### Poisson's ratio, transverse speed of sound and longitudinal speed of sound of crystals that contain indium

For this exercise we take 19 crystals that contain indium and tabulate their Poisson's ratio, transverse speed of sound and longitudinal speed of sound, values that were calculated with PET-OMAD-S using UPET 0.3.1. The mean atomic mass in the table is not a result of the calculations but follows directly from the formula.

\begin{tabular}{lrrrrr}
\hline
crystal & structure & Poisson's ratio & mean atomic mass (u) & transverse speed of sound (km/s) & longitudinal speed of sound (km/s) \\
\hline
ScAl4InN6 & Cm & 0.3008 & 29 & 4.4 & 8.2 \\
InB3P4 & P-4m2 & 0.2556 & 34 & 4.3 & 7.5 \\
Al5InP6 & P31m & 0.2906 & 36 & 3.7 & 6.8 \\
Sc4GaInN6 & Cm & 0.2515 & 37 & 4.6 & 7.9 \\
Sc2Ga2InN5 & C2/m & 0.2646 & 41 & 4.1 & 7.3 \\
Sc3InN & Pm-3m & 0.2012 & 53 & 4.0 & 6.5 \\
LaIn2N3 & P-3m1 & 0.2329 & 68 & 3.5 & 5.9 \\
Al3In2As5 & R3m & 0.2904 & 69 & 2.5 & 4.7 \\
AlInCu2Se4 & I-4 & 0.3423 & 73 & 2.1 & 4.2 \\
LiIn2BiS2 & I-4m2 & 0.3462 & 85 & 1.5 & 3.1 \\
InPd2P & Pmn2\_1 & 0.3628 & 90 & 2.1 & 4.5 \\
Al2In2Sb3As & Fmm2 & 0.2904 & 90 & 2.2 & 4.1 \\
Ga2In2Sb3P & P-42m & 0.3011 & 96 & 2.0 & 3.8 \\
AlIn3Hg2Se8 & C2 & 0.2723 & 100 & 1.6 & 2.9 \\
Y3In2Ag & P-3m1 & 0.3957 & 101 & 1.4 & 3.4 \\
In2Ag2Te3S & C2 & 0.3567 & 108 & 1.5 & 3.3 \\
InPd3 & I4/mmm & 0.3597 & 109 & 2.1 & 4.4 \\
In2CuAgTe4 & I-4 & 0.3446 & 114 & 1.6 & 3.3 \\
InRuPb & Imma & 0.3408 & 141 & 1.8 & 3.7 \\
\hline
\end{tabular}

If we order the crystals by longitudinal speed of sound, the transverse speed of sound mostly increases along the list, so a higher longitudinal speed of sound tends to come with a higher transverse speed of sound. A case that runs against it is Y3In2Ag, whose longitudinal speed of sound of 3.4 km/s exceeds the 2.9 km/s of AlIn3Hg2Se8, while its transverse speed of sound of 1.4 km/s is lower than the value for AlIn3Hg2Se8, 1.6 km/s. Of all the crystals in the table, Sc4GaInN6 has the highest transverse speed of sound, 4.6 km/s, and Y3In2Ag the lowest, 1.4 km/s.